Below are 9 sheets that contain selenium with their energy above the bulk, electron affinity, effective electron mass and band gap. The values come from r2SCAN+D3(BJ) calculations run in VASP.

```
crystal             form  energy above the bulk (J/m²)  electron affinity (eV)  electron mass (mₑ)  band gap (eV)
GeAsSe          3 layers                          0.31                    3.83               0.792            2.0
Bi2Se3          3 layers                          0.32                    5.04               0.118            0.8
HfSe2           2 layers                          0.35                    4.97               0.376            0.9
In6Se5S     single layer                          0.25                    4.20               0.208            2.1
AgSbP2Se6       2 layers                          0.29                    4.08               0.520            1.5
ZrSn3Se8        2 layers                          0.33                    5.80               0.299            0.6
Ga3InSe4        2 layers                          0.27                    4.05               0.161            1.8
Hf3SeS5     single layer                          0.32                    5.02               0.434            1.5
ZrHf3Se3S5  single layer                          0.33                    5.16               0.384            1.1
```

At one end of the energy above the bulk column stands HfSe2 with 0.35 J/m². At the other end stands In6Se5S with 0.25 J/m². There is a broad trend in the table. A larger band gap tends to go with a lower energy above the bulk, though not in every case. ZrHf3Se3S5 and Bi2Se3 go against this. Although ZrHf3Se3S5 has the larger band gap of the two (1.1 eV and 0.8 eV), its energy above the bulk of 0.33 J/m² is higher than the 0.32 J/m² of Bi2Se3. Crystals that contain hafnium, 3 in all, average 0.33 J/m² in energy above the bulk, against 0.29 J/m² for the rest.